### Density of states near the Fermi level and degree of spin polarisation near the Fermi level in a set of crystals that contain manganese

Calculations with PW91, performed in FLEUR, provide the density of states near the Fermi level and degree of spin polarisation near the Fermi level of the 8 crystals that contain manganese tabulated below. The crystal structures had been relaxed with PBEsol beforehand. Unlike the other columns, the mean atomic mass is derived from the formula alone and not from the calculations.

| crystal | mean atomic mass (u) | DOS within 0.2 eV of the Fermi level (states/eV per atom) | degree of spin polarisation (%) |
|---|---|---|---|
| MnFeCo (Fmm2) | 56.57 | 1.5 | 8.3 |
| MnPd2Ge (Heusler) | 85.10 | 0.5 | 11.1 |
| MnAuSb (P4/nmm) | 124.56 | 0.5 | 12.0 |
| MnFe5Co2NiPt (Pm) | 70.58 | 1.0 | 21.7 |
| MnFe2Ni2Pt3 (Pmmm) | 108.66 | 0.8 | 32.8 |
| NbMn (Cmmm) | 73.92 | 1.1 | 34.7 |
| Mn2TeSe (P-4m2) | 79.11 | 0.5 | 36.9 |
| MnMo (Cmmm) | 75.44 | 1.0 | 38.2 |

The highest degree of spin polarisation near the Fermi level in the table belongs to MnMo (38.2 %), whereas the lowest degree of spin polarisation near the Fermi level is found for MnFeCo (8.3 %). No clear relation between degree of spin polarisation near the Fermi level and mean atomic mass can be seen in this table.